Here we look at 8 sheets that contain bismuth. Their band gap and energy above the bulk were calculated with PBE+D3(BJ) in GPAW 26.7.0 and are given in the table.

\begin{tabular}{lrrr}
\hline
crystal & form & band gap (eV) & energy above the bulk (J/m²) \\
\hline
PdBi2 & 2 layers & 0.00 & 1.11 \\
Sc3BiTe5Se & 2 layers & 0.25 & 0.54 \\
NbBiCl & single layer & 0.00 & 0.47 \\
TaBiSe4 & 2 layers & 0.00 & 0.45 \\
Bi2Sb2Te3Se3 & 3 layers & 0.26 & 0.43 \\
BiSb3Te4Se2 & 3 layers & 0.27 & 0.43 \\
Bi4Sb2Te6Se3 & single layer & 0.75 & 0.43 \\
Bi2Sb2Te5Se & 3 layers & 0.30 & 0.42 \\
\hline
\end{tabular}

If we split the table, the 5 crystals that contain tellurium come to a mean band gap of 0.37 eV, compared with 0.00 eV for the others. As a rule of thumb for this table, the band gap is smaller in crystals whose energy above the bulk is higher. Sc3BiTe5Se and TaBiSe4 go against this. Although Sc3BiTe5Se has the higher energy above the bulk of the two, 0.54 J/m² against 0.45 J/m², its band gap is larger, 0.25 eV against 0.00 eV.